Calculated work function and net spin moment per atom of films that contain vanadium

The table lists the work function and net spin moment per atom of 7 films that contain vanadium, which we calculate with PBEsol in Quantum ESPRESSO.

| crystal | crystal structure | film | work function (eV) | net moment per atom (μB) |
|---|---|---|---|---|
| VTl2CS(11-20) | P-6m2 | 6.9 Å | 3.52 | 0.19 |
| Hf2V2SeO7(010) | – | 13 Å, Se at the surface | 5.21 | 0.18 |
| VMnO4(100) | Cmmm | 12.6 Å | 6.24 | 0.55 |
| Zr2VN3(010) | Immm | 6.7 Å | 2.68 | 0.04 |
| TaVO4(100) | Cmmm | 6.6 Å | 4.46 | 0.29 |
| NbVN2(11-20) | P-6m2 | 8.5 Å | 4.04 | 0.15 |
| VO2(100) | – | 9 Å, O at the surface | 5.70 | 0.33 |

Zr2VN3(010) gives the smallest net spin moment per atom we find in this table, 0.04 μB, while VMnO4(100) gives the largest net spin moment per atom, 0.55 μB. We see work function and net spin moment per atom move together in most rows: a crystal with a larger work function usually has a larger net spin moment per atom. The tendency does not hold for Hf2V2SeO7(010) and VTl2CS(11-20). Although Hf2V2SeO7(010) has the larger work function of the two, 5.21 eV against 3.52 eV, its net spin moment per atom of 0.18 μB is smaller than the 0.19 μB of VTl2CS(11-20). The 4 crystals that contain oxygen have a mean net spin moment per atom of 0.34 μB, the others one of 0.13 μB.